Films that contain thallium: work function, mean nearest-neighbour distance and band gap

Work function, mean nearest-neighbour distance and band gap of 10 films that contain thallium, from PBEsol calculations in VASP.

\begin{tabular}{lrrrrr}
\hline
crystal & crystal structure & film & work function (eV) & mean nearest-neighbour distance (Å) & band gap (eV) \\
\hline
TlFeNiS2(100) & I-4m2 & 3.7 Å & 4.668 & 2.31 & 0.00 \\
NaMgTl2(001) & – & 8 Å, Mg at the surface & 3.680 & 3.16 & 0.00 \\
BaMg2Tl(110) & Heusler & 10.8 Å & 2.413 & 3.21 & 0.00 \\
TlNi2Se2(101) & I4/mmm & 3.7 Å & 4.527 & 2.43 & 0.00 \\
TlAuSe2(100) & I-4m2 & 5.5 Å & 4.883 & 2.60 & 0.00 \\
Be5Al3Tl2B5(110) & – & 9 Å, Tl at the surface & 4.535 & 2.12 & 0.00 \\
NaTl(001) & Fd-3m & 3.7 Å & 2.840 & 3.17 & 0.00 \\
Cr4AlTl(110) & – & 8 Å, Tl at the surface & 4.626 & 2.33 & 0.00 \\
TlCu2S2(101) & I4/mmm & 3.6 Å & 5.160 & 2.35 & 0.00 \\
Tl2SnPbTe4(100) & – & 7 Å, Tl at the surface & 4.354 & 3.05 & 0.00 \\
\hline
\end{tabular}

Mostly, a crystal with a larger work function has a smaller mean nearest-neighbour distance. For TlAuSe2(100) the work function is larger than for Be5Al3Tl2B5(110) (4.883 eV, 4.535 eV), but the mean nearest-neighbour distance is larger (2.60 Å, 2.12 Å). Of all entries, BaMg2Tl(110) has the largest mean nearest-neighbour distance and Be5Al3Tl2B5(110) the smallest mean nearest-neighbour distance, with 3.21 Å and 2.12 Å.